**Calculated bulk modulus and volume per atom of crystals of space group C2**

Calculations with SevenNet-0 in SevenNet give the bulk modulus and volume per atom of the 12 crystals of space group C2 listed here.

```
crystal       bulk modulus (GPa)  volume per atom (Å³)
CdSi2GeO7                  153.8                11.256
CdSi2SnO7                  143.4                12.400
Y4TaNb2SbO16               138.0                12.725
Y2TaNbO8                   137.8                12.710
CdSi2PbO7                  117.8                13.065
Al2BBiO6                    82.5                12.211
LiScBi2O7                   73.9                14.076
FePdSnPb3                   57.7                22.951
TaNbAg2O6                   56.9                16.772
Li2Ga2TeO3                  45.2                17.969
Li2Ga2TeS3                  35.1                22.641
Si2SnCO8                    31.6                12.812
```

Of the crystals in the table, CdSi2GeO7 has the highest bulk modulus at 153.8 GPa, and Si2SnCO8 has the lowest, at 31.6 GPa. There is a tendency for the bulk modulus to be lower where the volume per atom is larger.

The trend does not hold everywhere. Compared with Si2SnCO8, FePdSnPb3 has a larger volume per atom (22.951 Å³ against 12.812 Å³), but its bulk modulus is higher (57.7 GPa against 31.6 GPa). Likewise, the bulk modulus of Y4TaNb2SbO16 is higher than that of Al2BBiO6 (138.0 GPa and 82.5 GPa), even though Y4TaNb2SbO16 has a larger volume per atom (12.725 Å³ and 12.211 Å³). Along CdSi2GeO7 153.8 GPa, CdSi2SnO7 143.4 GPa, CdSi2PbO7 117.8 GPa, one element changes down a single group, and each step brings a smaller value of the bulk modulus. Although their volume per atom is almost identical, at 12.400 Å³ for CdSi2SnO7 and 12.211 Å³ for Al2BBiO6, the two differ clearly in bulk modulus, with 143.4 GPa and 82.5 GPa.